Computed density of states near the Fermi level and work function across films with (110) faces

The following table gathers 10 films with (110) faces, together with their density of states near the Fermi level and work function as calculated at the LDA level in CP2K 2026.2. The structures entering these calculations come from an earlier relaxation with PBE.

| crystal | crystal structure | film | DOS within 0.2 eV of the Fermi level (states/eV per atom) | work function (eV) |
|---|---|---|---|---|
| CrS2(110) | I-42d | 7.2 Å | 0.4 | 5.59 |
| ZnCu(110) | CsCl type | 8.4 Å | 0.4 | 4.85 |
| Ga2Ni3Sb2(110) | C2/m | 3.6 Å | 0.6 | 4.56 |
| TiCu(110) | P4/nmm | 6.6 Å | 1.0 | 4.47 |
| Al3Ag(110) | P2/c | 14.3 Å | 0.3 | 4.39 |
| TiVSi4(110) | F222 | 8.1 Å | 0.7 | 4.38 |
| TiAl(110) | P4/mmm | 6.0 Å | 1.3 | 4.11 |
| ZrInCN(110) | P4/mmm | 7.0 Å | 0.3 | 4.05 |
| MgCd(110) | Pmma | 4.1 Å | 0.5 | 3.73 |
| ZrTi2N3(110) | I4/mmm | 4.4 Å | 0.5 | 2.85 |

A plot of the work function against the density of states near the Fermi level would show the points scattered without a clear trend. For the 4 crystals in the table that contain titanium, the density of states near the Fermi level averages 0.9 states/eV per atom. The other crystals have a mean density of states near the Fermi level of 0.4 states/eV per atom.